Calculated density of states near the Fermi level, formation energy and volume per atom of crystals that contain magnesium

For 9 crystals that contain magnesium, the density of states near the Fermi level, formation energy and volume per atom were calculated with LAK using VASP. The results are given in the table. Unlike the other columns, the mean atomic mass was derived from the formula.

```
crystal   structure  DOS within 0.2 eV of the Fermi level (states/eV per atom)  formation energy (eV/atom)  volume per atom (Å³)  mean atomic mass (u)
Mg2CdPb       F-43m                                                      0.356                      0.1304                 25.97                    92
Mg5Pb           R32                                                      0.391                      0.0308                 23.70                    55
LiMgH2       P4/mmm                                                      0.197                     −0.0180                 12.18                     8
MgB2         P6/mmm                                                      0.213                     −0.1446                  9.47                    15
Mg5Au           R32                                                      0.264                     −0.1779                 20.08                    53
Mg3Pd    Cu3Au type                                                      0.303                     −0.3247                 18.61                    45
BaMgGa       P4/nmm                                                      0.661                     −0.3329                 31.71                    77
MgAu2        I4/mmm                                                      0.298                     −0.4175                 18.63                   139
BaMgGe       P4/nmm                                                      0.080                     −0.5259                 29.60                    78
```

In general, the mean atomic mass is higher where the volume per atom is larger. Although the volume per atom of BaMgGa (31.71 Å³) is larger than that of MgAu2 (18.63 Å³), the mean atomic mass of BaMgGa (77 u) is lower than that of MgAu2 (139 u). Among the listed crystals, the volume per atom is largest for BaMgGa (31.71 Å³) and smallest for MgB2 (9.47 Å³). The volume per atom is almost equal for Mg3Pd and MgAu2, at 18.61 Å³ and 18.63 Å³. The mean atomic mass, in contrast, is 45 u for Mg3Pd and 139 u for MgAu2.